Table of mean nearest-neighbour distance, elastic constant C33, elastic constant C12 and elastic constant C13 for crystals of space group P4/mmm

The data set covers 8 crystals of space group P4/mmm. Their mean nearest-neighbour distance, elastic constant C33, elastic constant C12 and elastic constant C13 are computed values, from EAM calculations run in LAMMPS.

| crystal | mean nearest-neighbour distance (Å) | C33 (GPa) | C12 (GPa) | C13 (GPa) |
|---|---|---|---|---|
| Fe4Ni3Pt | 2.511 | 175.01 | 148 | 141 |
| FeCu3 | 2.550 | 149.04 | 63 | 119 |
| Co9PdPt2 | 2.558 | 225.90 | 169 | 170 |
| Co7Pd6Pt | 2.632 | 230.66 | 120 | 173 |
| TiAlCu2 | 2.686 | 85.31 | 40 | 77 |
| CuAgPt2 | 2.690 | 280.54 | 186 | 188 |
| FePd6Pt | 2.711 | 242.46 | 178 | 177 |
| W3Mo | 2.743 | 490.56 | 199 | 193 |

The largest mean nearest-neighbour distance in the table belongs to W3Mo (2.743 Å), and the smallest to Fe4Ni3Pt (2.511 Å). As a rule, though not without exception, a larger mean nearest-neighbour distance is accompanied by a higher elastic constant C13 in this set.

One counter-example is TiAlCu2, whose mean nearest-neighbour distance of 2.686 Å is larger than the 2.511 Å of Fe4Ni3Pt. Even so, its elastic constant C13 is lower, at 77 GPa compared with 141 GPa. For TiAlCu2 and CuAgPt2, the mean nearest-neighbour distance is much the same, 2.686 Å as against 2.690 Å. The elastic constant C13 is not: 77 GPa for TiAlCu2 and 188 GPa for CuAgPt2.